Below are 11 crystals that contain gallium. For each one, VASP 6.6.1 calculations at the HSE06 level give the Poisson's ratio, elastic constant C12, longitudinal speed of sound and elastic constant C33 shown.

| crystal | structure | Poisson's ratio | C12 (GPa) | longitudinal speed of sound (km/s) | C33 (GPa) |
|---|---|---|---|---|---|
| GaAgSe2 | I-42d | 0.34 | 46.65 | 3.8 | 67 |
| GaCuSe2 | I-42d | 0.29 | 50.68 | 4.4 | 93 |
| Al4GaSb2As3 | I-4m2 | 0.25 | 24.41 | 5.3 | 101 |
| Ga2CdSiAs4 | I-42m | 0.25 | 49.98 | 5.0 | 105 |
| Al4GaAs3P2 | I-4m2 | 0.25 | 27.06 | 6.4 | 127 |
| Al4GaAs3N2 | I-4m2 | 0.27 | 59.61 | 6.7 | 146 |
| AgGaS2 | P3m1 | 0.39 | 71.39 | 4.4 | 176 |
| GaWBiO6 | P312 | 0.31 | 135.34 | 5.4 | 181 |
| GaBiTeO6 | P312 | 0.30 | 130.85 | 5.8 | 191 |
| GaBiSeO6 | P312 | 0.30 | 137.90 | 6.1 | 212 |
| GaBiSO6 | P312 | 0.31 | 157.54 | 6.4 | 238 |

GaBiSO6 has the highest elastic constant C12 in the table, 157.54 GPa, and Al4GaSb2As3 has the lowest, 24.41 GPa. In general, a higher elastic constant C12 goes with a higher elastic constant C33 in this table. The tendency breaks for GaCuSe2 and Al4GaAs3P2. With 50.68 GPa against 27.06 GPa, the elastic constant C12 of GaCuSe2 is higher, yet its elastic constant C33 (93 GPa) is lower than that of Al4GaAs3P2 (127 GPa). GaAgSe2 likewise departs from the pattern when you set it beside Al4GaSb2As3. Its elastic constant C12 is higher (46.65 GPa versus 24.41 GPa), but its elastic constant C33 is lower, with 67 GPa against 101 GPa. The mean elastic constant C12 is 140.41 GPa for the 4 crystals that contain oxygen and 47.11 GPa for the rest.